We calculate the band gaps of 8 crystals of space group P-1 that contain oxygen. We use PBE and run the calculations in Quantum ESPRESSO 7.5. The table below shows the results. The mean atomic mass is not a calculated result. It follows from the formula alone.

| crystal | band gap (eV) | mean atomic mass (u) |
|---|---|---|
| LiMnO2 | 1.3 | 23.5 |
| MnAlO3 | 1.3 | 26.0 |
| Na4SnO4 | 2.1 | 30.5 |
| V4AgBiO12 | 1.5 | 39.6 |
| Ag2CO3 | 1.1 | 46.0 |
| Nb4AgBiO12 | 2.3 | 48.9 |
| Hg2B2O5 | 2.6 | 55.9 |
| Ta4AgBiO12 | 2.6 | 68.5 |

The table shows a trend. The band gap is usually larger in crystals whose mean atomic mass is higher. An exception is Ag2CO3 against Na4SnO4. Its mean atomic mass is higher (46.0 u against 30.5 u), yet its band gap is smaller (1.1 eV against 2.1 eV). The series V4AgBiO12 1.5 eV, Nb4AgBiO12 2.3 eV, Ta4AgBiO12 2.6 eV changes one element down a group. The band gap grows at every step.